The rows hold 9 crystals of space group P-3m1. Their effective electron mass and band gap are calculated values, obtained with PBE in VASP. PBEsol was used for the relaxation that preceded these calculations. Mean atomic masses follow from the formulas. They are not results of the calculations. Band gaps from PBE are usually smaller than measured ones.

```
crystal,electron mass (mₑ),mean atomic mass (u),band gap (eV)
Ba3ZrHf2O9,0.5,66.9,3.4
Hf2SnO6,0.6,63.5,2.7
Ba3TiSn2O9,0.3,56.1,2.7
Ba3HfSn2O9,0.3,64.8,2.6
Ba3Hf2TiO9,0.7,64.1,2.6
Hf2TiO6,2.0,55.6,1.9
Rb2CuAsCl6,0.6,52.2,1.5
Sc2InN3,0.5,41.1,1.0
Mg3SO2,0.3,22.8,0.5
```

No crystal in the table exceeds Ba3ZrHf2O9 in band gap, at 3.4 eV. None falls below Mg3SO2, at 0.5 eV. Crystals with a higher mean atomic mass tend to have a larger band gap.

Compare Ba3HfSn2O9 with Hf2SnO6. The mean atomic mass is 64.8 u for Ba3HfSn2O9 and 63.5 u for Hf2SnO6. The band gap is 2.6 eV and 2.7 eV. So Ba3HfSn2O9 has the higher mean atomic mass and yet the smaller band gap. Averaged over the 4 crystals that contain barium, the band gap is 2.8 eV. Over all other crystals it is 1.5 eV.